**Electron affinity and minimum direct gap for a set of films with (001) faces that contain oxygen**

We calculated the electron affinity and minimum direct gap of 9 films with (001) faces that contain oxygen with HSE06@PBE, using GPAW. The results are collected in the table. Before these calculations, all structures were relaxed with PBEsol.

\begin{tabular}{lrrrr}
\hline
crystal & crystal structure & film & electron affinity (eV) & minimum direct gap (eV) \\
\hline
HfO2(001) & I4\_1/amd & 10.5 Å & 1.6 & 5.645 \\
Ge3Sn2O10(001) & – & 7 Å, Sn at the surface & 5.2 & 1.855 \\
CaMoO4(001) & – & 8 Å, O at the surface & 3.4 & 5.222 \\
BiPO4(001) & Cmcm & 10.8 Å & 2.9 & 5.417 \\
MgGeO3(001) & C2/c & 10.2 Å & 3.3 & 4.475 \\
BaLaHfBiO6(001) & – & 9 Å, Bi at the surface & 2.1 & 4.333 \\
ZrO2(001) & rutile & 4.8 Å & 1.5 & 4.367 \\
MgZnO2(001) & – & 12 Å, Zn at the surface & 4.3 & 2.889 \\
AlGaO3(001) & C2/m & 11.1 Å & 4.3 & 3.686 \\
\hline
\end{tabular}

The electron affinity ranges from 1.5 eV for ZrO2(001) to 5.2 eV for Ge3Sn2O10(001). Crystals with a larger electron affinity mostly have a smaller minimum direct gap. Compare CaMoO4(001) with BaLaHfBiO6(001). The electron affinity of CaMoO4(001) is larger (3.4 eV against 2.1 eV), while its minimum direct gap is larger (5.222 eV against 4.333 eV), contrary to the tendency.